Crystals of space group Pnma that contain iridium compared by density, lattice parameter b and lattice parameter c

Collected below are 8 crystals of space group Pnma that contain iridium and their density, lattice parameter b and lattice parameter c, each value the result of a PET-OMat-S calculation in UPET.

```
crystal  density (g/cm³)  b (Å)  c (Å)
NbIrGe            12.443  3.946  7.483
IrSi              12.592  3.373  6.214
MnIrSi            10.861  3.838  7.223
NbIrSi            11.502  3.836  7.348
TaVIr             14.804  4.017  7.279
GaIr              14.258  3.006  6.582
TaIrSi            14.868  3.819  7.324
IrGe              13.731  3.662  6.243
```

TaVIr tops the list for lattice parameter b with 4.017 Å, while GaIr comes last with 3.006 Å. As a rule, lattice parameter c and lattice parameter b rise together in this table. The tendency has exceptions, among them NbIrSi and TaVIr. Although the lattice parameter c of NbIrSi is larger, at 7.348 Å against 7.279 Å, its lattice parameter b is smaller: 3.836 Å against 4.017 Å.